Degree of spin polarisation near the Fermi level, density of states near the Fermi level and maximum atomic spin moment of crystals of space group P-3m1 that contain oxygen: calculated values

Listed below are 7 crystals of space group P-3m1 that contain oxygen together with their degree of spin polarisation near the Fermi level, density of states near the Fermi level and maximum atomic spin moment. These quantities were computed with PBEsol, and the calculations were run in Quantum ESPRESSO 7.5. Unlike the other quantities, the mean atomic mass is determined by the formula alone and was not calculated.

```
crystal    degree of spin polarisation (%)  mean atomic mass (u)  DOS within 0.2 eV of the Fermi level (states/eV per atom)  max. spin moment of an atom (μB)
Li2FeO2                                100                    20                                                       0.34                               3.4
Na2CuO2                                 96                    28                                                       0.42                               0.5
Li2CrO2                                 92                    20                                                       0.86                               3.2
Mn2NiO3                                 31                    36                                                       1.04                               3.8
Na2NiGeO4                               28                    30                                                       0.54                               0.6
ScMn2InO6                               27                    37                                                       0.14                               2.9
Mn2CdGeO6                                7                    39                                                       0.34                               2.7
```

A higher degree of spin polarisation near the Fermi level is, for the most part, accompanied by a lower mean atomic mass. One deviation concerns Na2CuO2 and Li2CrO2. The degree of spin polarisation near the Fermi level is higher for Na2CuO2, at 96 % against 92 %, but the mean atomic mass of Na2CuO2, 28 u, is higher than that of Li2CrO2, 20 u.